I ran optB86b-vdW calculations in VASP 6.6.1 for 8 crystals that contain palladium. The table gives their Fermi velocity and density of states near the Fermi level. The structures were not relaxed with the method used here. That step was done with PBEsol. The mean atomic mass was not calculated. It is read off from the formula of each crystal.

\begin{tabular}{lrrrr}
\hline
crystal & structure & mean Fermi velocity (×10⁵ m/s) & DOS within 0.2 eV of the Fermi level (states/eV per atom) & mean atomic mass (u) \\
\hline
FePd3 & R-3m & 3.6 & 0.98 & 94 \\
PdSe & zinc blende & 6.4 & 0.88 & 93 \\
TiPd & P2\_1/m & 3.0 & 1.07 & 77 \\
PdSe & rock salt & 9.5 & 0.57 & 93 \\
FePd & C2/m & 3.8 & 0.67 & 81 \\
PdSe & NiAs type & 4.9 & 0.47 & 93 \\
InPd & CsCl type & 10.2 & 0.36 & 111 \\
LaPd2Si & R-3m & 5.7 & 0.52 & 95 \\
\hline
\end{tabular}

Crystals with a higher density of states near the Fermi level mostly have a lower Fermi velocity. It is a tendency, not a strict rule. Compare PdSe (zinc blende) with PdSe (NiAs type). PdSe (zinc blende) has the higher density of states near the Fermi level of the two, 0.88 states/eV per atom against 0.47 states/eV per atom. Its Fermi velocity is still higher, 6.4 ×10⁵ m/s against 4.9 ×10⁵ m/s. InPd comes out with the highest Fermi velocity, 10.2 ×10⁵ m/s. At the other end is TiPd, with 3.0 ×10⁵ m/s.